The table below gives the substitution energy and maximum gap near the Fermi level for 11 phosphorus-doped crystals. All numbers come from r2SCAN calculations run in VASP.

| crystal | crystal structure | defect | substitution energy (eV) | max. gap near the Fermi level (eV) |
|---|---|---|---|---|
| BN | zinc blende | P-doped, cell of 54 atoms | 7.105 | 4.11 |
| SrS | rock salt | P-doped, cell of 54 atoms | 3.797 | 2.23 |
| ZnS | wurtzite | P-doped, cell of 36 atoms | 2.715 | 2.57 |
| MgZnSe2 | P3m1 | P-doped, cell of 36 atoms | 2.608 | 2.17 |
| Cd5Te2SeS2 | R3m | P-doped, cell of 30 atoms | 1.933 | 0.57 |
| SrBi2O6 | P-31m | P-doped, cell of 27 atoms | 1.891 | 0.56 |
| SiSn5C6 | P31m | P-doped, cell of 36 atoms | 1.313 | 1.44 |
| HgTe | zinc blende | P-doped, cell of 32 atoms | 1.035 | 0.41 |
| GeSnTeS | R3m | P-doped, cell of 28 atoms | 0.733 | 0.30 |
| Si3Ge4 | Imm2 | P-doped, cell of 28 atoms | 0.626 | 0.48 |
| AlAs | wurtzite | P-doped, cell of 48 atoms | -0.194 | 2.12 |

The columns for substitution energy and maximum gap near the Fermi level show a trend. The maximum gap near the Fermi level mostly increases as the substitution energy increases. One exception can be seen when P-doped SrBi2O6 is compared with P-doped AlAs. P-doped SrBi2O6 has the higher substitution energy, 1.891 eV against -0.194 eV. But its maximum gap near the Fermi level is smaller, 0.56 eV against 2.12 eV. All defects here carry no charge. The energies refer to atoms exchanged with the pure elements.